For 7 crystals of space group P6_3mc, effective hole mass, formation energy and minimum direct gap were computed at the PBEsol level using CP2K 2026.2 and are summarized in the table.

| crystal | hole mass (mₑ) | formation energy (eV/atom) | minimum direct gap (eV) |
|---|---|---|---|
| ZrSi2C3 | 0.3 | -0.0223 | 0.6 |
| HfSiC2 | 0.4 | -0.0981 | 1.1 |
| HfSi2C3 | 0.5 | -0.0924 | 0.9 |
| Si2GeC3 | 0.6 | 0.0119 | 3.2 |
| TiSi2C3 | 0.8 | -0.1237 | 1.1 |
| CdPbSe2 | 1.1 | -0.4432 | 1.1 |
| Ca2GeO4 | 1.4 | -2.2871 | 2.7 |

Among the listed crystals, formation energy is highest for Si2GeC3 (0.0119 eV/atom) and lowest for Ca2GeO4 (-2.2871 eV/atom). A larger effective hole mass is mostly accompanied by a lower formation energy.

For Si2GeC3 and HfSiC2 the trend does not hold: Si2GeC3 has the larger effective hole mass (0.6 mₑ, 0.4 mₑ for HfSiC2), and its formation energy of 0.0119 eV/atom is higher than the -0.0981 eV/atom of HfSiC2. Along the series TiSi2C3 -0.1237 eV/atom, ZrSi2C3 -0.0223 eV/atom, HfSi2C3 -0.0924 eV/atom, the formation energy does not change monotonically down the group.